This table collects calculated electron affinity, mean nearest-neighbour distance and band gap for 9 films that contain oxygen. All values come from PBEsol calculations carried out in the unnamed plane-wave code.

```
crystal       crystal structure    film  electron affinity (eV)  mean nearest-neighbour distance (Å)  band gap (eV)
Ba2ZrO4(100)             I4/mmm  10.4 Å                    1.08                                2.221           2.75
Y2O3(100)                  C2/m  11.3 Å                    1.63                                2.211           3.57
ZrO2(101)              P4_2/nmc   5.9 Å                    3.04                                2.086           3.61
LaTaO4(010)                P2/c  17.0 Å                    2.99                                1.987           3.84
TaInO4(010)                P2/c  11.6 Å                    3.91                                1.949           3.12
ZnO(110)               P4_2/mnm   5.9 Å                    4.87                                1.870           1.55
NiWO4(010)                 P2/c  16.9 Å                    6.80                                1.854           0.42
Ga2O3(001)                 C2/m   5.6 Å                    5.39                                1.833           1.43
BeO(101)               P4_2/mnm   9.3 Å                    1.67                                1.564           5.57
```

There is a general tendency for the electron affinity to be smaller in crystals with a larger band gap. One exception is ZrO2(101): its band gap of 3.61 eV is larger than the 2.75 eV of Ba2ZrO4(100), but its electron affinity, 3.04 eV, is larger than that of Ba2ZrO4(100), 1.08 eV. Of the crystals listed, BeO(101) has the largest band gap, at 5.57 eV, and NiWO4(010) the smallest, at 0.42 eV.